**Calculated density, refractive index and maximum zone-centre phonon frequency without LO shift of crystals that contain calcium**

The table lists the density, refractive index and maximum zone-centre phonon frequency without LO shift of 6 crystals that contain calcium, calculated with PBE in VASP.

```
crystal           structure  density (g/cm³)  long-wavelength refractive index  max. phonon at Γ, no LO shift (cm⁻¹)
Ca2ZrHfO6               R3m              5.2                               2.1                                   832
CaZnO2                 P3m1              3.8                               2.0                                   499
CaBi2O4                 R3m              7.0                               2.4                                   499
BaCaZr2O6              Cmmm              5.2                               2.2                                   737
KCaF3      cubic perovskite              2.5                               1.4                                   402
CaCl2                rutile              2.1                               1.7                                   240
```

Of all entries, CaBi2O4 has the highest density, at 7.0 g/cm³, and CaCl2 the lowest, at 2.1 g/cm³. For most crystals in the table, a higher refractive index is accompanied by a higher density. An exception to this tendency is CaCl2: its refractive index is higher than that of KCaF3 (1.7 against 1.4), yet its density is lower (2.1 g/cm³ against 2.5 g/cm³).